## Computed density, formation energy and mean nearest-neighbour distance of crystals of space group P-3m1 that contain nickel

The following table gives calculated density, formation energy and mean nearest-neighbour distance for 15 crystals of space group P-3m1 that contain nickel. The calculations used SevenNet-l3i5 as implemented in SevenNet. The mean atomic mass is given by the composition alone and requires no calculation of the crystal.

```
crystal      density (g/cm³)  formation energy (eV/atom)  mean nearest-neighbour distance (Å)  mean atomic mass (u)
MnNiBi2                 10.2                        0.07                               2.7499                 132.9
Cr3NiSb4                 7.3                       -0.01                               2.7055                  87.7
MnNiSb2                  7.9                       -0.15                               2.6577                  89.3
CoNi3Cu2Sn6              8.4                       -0.14                               2.5613                  89.5
NiPd                    10.1                        0.08                               2.5362                  82.6
Al3CoNi2                 6.0                       -0.67                               2.4654                  42.9
Ga3Ni2                   7.7                       -0.42                               2.4541                  65.3
MnNiAs2                  7.2                       -0.27                               2.4527                  65.9
Al3Ni2                   4.8                       -0.65                               2.4438                  39.7
AlNi2                    6.9                       -0.52                               2.4227                  48.1
Fe3Co2Ni                 8.7                       -0.06                               2.3952                  57.3
Ni2PtSi6                 6.3                       -0.39                               2.3517                  53.4
Ni2Si3                   5.5                       -0.33                               2.3373                  40.3
MnNiP2                   5.8                       -0.47                               2.3177                  43.9
CoNi2Si6                 4.9                       -0.42                               2.3100                  38.3
```

NiPd shows the highest formation energy in the table (0.08 eV/atom), while Al3CoNi2 shows the lowest formation energy (-0.67 eV/atom). A higher density tends to go with a higher formation energy, although not in every case. AlNi2 has a higher density than Ni2Si3 (6.9 g/cm³ against 5.5 g/cm³), yet its formation energy is lower, at -0.52 eV/atom against -0.33 eV/atom. Another counterexample is Al3CoNi2, whose density is higher than that of CoNi2Si6 (6.0 g/cm³ against 4.9 g/cm³), while its formation energy, at -0.67 eV/atom, is lower than the -0.42 eV/atom of CoNi2Si6. A mean formation energy of -0.61 eV/atom applies to the 3 crystals that contain aluminium, while the rest average -0.21 eV/atom.